## Elastic constant C13, bulk modulus and maximum zone-centre phonon frequency without LO shift for a set of crystals of space group P4mm

Here are 10 crystals of space group P4mm with their elastic constant C13, bulk modulus and maximum zone-centre phonon frequency without LO shift. None of these numbers were measured. They come from SevenNet-l3i5 calculations run in SevenNet.

```
crystal    C13 (GPa)  bulk modulus (GPa)  max. phonon at Γ, no LO shift (cm⁻¹)
BaPd2AsP          45                  60                                   244
Sr2TiPbO6         52                  57                                   793
InAg9SnSb         68                  77                                   126
CaZrO3            83                  91                                   603
CaTaNO2           86                 102                                   760
Fe2Ag3Pd3        107                 118                                   205
Mg2ZnCuO4        136                 161                                   519
PdPt2Si3         169                 183                                   367
AlCoAgPt         195                 197                                   318
AlCoNiRe         249                 272                                   356
```

- Crystals with a higher elastic constant C13 mostly have a higher bulk modulus as well. The rule is not strict, though.
- Not every crystal fits. Sr2TiPbO6 has a higher elastic constant C13 than BaPd2AsP, 52 GPa against 45 GPa. Yet its bulk modulus is lower, 57 GPa against 60 GPa.
- AlCoNiRe has the highest elastic constant C13 in the table, at 249 GPa. BaPd2AsP has the lowest, at 45 GPa.